In this exercise we work with 9 sheets that contain tellurium, whose minimum direct gap and ionisation energy were computed at the PBEsol+D3 level in GPAW. All geometries come from an earlier relaxation with PBE+D3(BJ).

| crystal | form | minimum direct gap (eV) | ionisation energy (eV) |
|---|---|---|---|
| Sb2Te3 | 3 layers | 0.28 | 4.480 |
| Sb2Te2Se | 2 layers | 0.45 | 4.632 |
| Bi2Sb4Te9 | 2 layers | 0.50 | 4.657 |
| InTe | 3 layers | 0.76 | 4.710 |
| As2Te3 | 2 layers | 0.57 | 4.750 |
| BiSbTe2Se | turned 180°, Te over Sb | 0.57 | 4.794 |
| Bi3SbTe6 | single layer | 1.18 | 5.080 |
| BiSbTeSe2 | turned 180°, Se over Se | 0.91 | 5.471 |
| Bi2TeSe2 | 2 layers | 0.65 | 5.534 |

- Reading down the column, Bi2TeSe2 has the highest ionisation energy, 5.534 eV, and Sb2Te3 the lowest, 4.480 eV.
- As a rule, though not without exceptions, a larger minimum direct gap goes together with a higher ionisation energy in this table.
- Against the tendency, InTe combines a larger minimum direct gap than BiSbTe2Se (0.76 eV against 0.57 eV) with an ionisation energy that is lower (4.710 eV against 4.794 eV).